### Densities of states near the Fermi level of crystals that contain tantalum

The table lists the densities of states near the Fermi level of 10 crystals that contain tantalum, calculated with vdW-DF-cx in VASP. All structures were first relaxed with PBEsol, a method other than the one used here. Unlike the other columns, the mean atomic mass was not calculated but taken from the formula.

| crystal | mean atomic mass (u) | DOS within 0.2 eV of the Fermi level (states/eV per atom) |
|---|---|---|
| TaNbN2 (P-3m1) | 75 | 0.27 |
| TaSi2 (P6_222) | 79 | 0.34 |
| Ta2NbPC2 (Pm) | 85 | 0.58 |
| Ta2NbPN2 (Pm) | 86 | 0.24 |
| Ta2NbPO2 (Pm) | 86 | 0.38 |
| TaVSe5 (I4mm) | 90 | 0.67 |
| Ta2NbAs2P (Pm) | 106 | 0.42 |
| Ta3C2 (P6_3/mmc) | 113 | 0.57 |
| Ta3Co2Mo (Fmm2) | 126 | 0.88 |
| Ta2V (I4/mmm) | 138 | 1.47 |

On the whole, the density of states near the Fermi level and the mean atomic mass rise together, with a higher density of states near the Fermi level mostly matching a higher mean atomic mass. The tendency does not hold for TaSi2 and Ta2NbPN2. Although TaSi2 has a higher density of states near the Fermi level, 0.34 states/eV per atom compared with 0.24 states/eV per atom, its mean atomic mass of 79 u is lower than the 86 u of Ta2NbPN2. The same kind of deviation occurs for Ta2NbPC2 and Ta2NbAs2P. Ta2NbPC2 shows the higher density of states near the Fermi level of the two, 0.58 states/eV per atom compared with 0.42 states/eV per atom. Its mean atomic mass is still lower than that of Ta2NbAs2P, 85 u compared with 106 u. The mean density of states near the Fermi level is 0.38 states/eV per atom among the 5 crystals that contain niobium and 0.79 states/eV per atom among the others. Of all crystals listed, Ta2V has the highest density of states near the Fermi level (1.47 states/eV per atom), while Ta2NbPN2 has the lowest density of states near the Fermi level (0.24 states/eV per atom).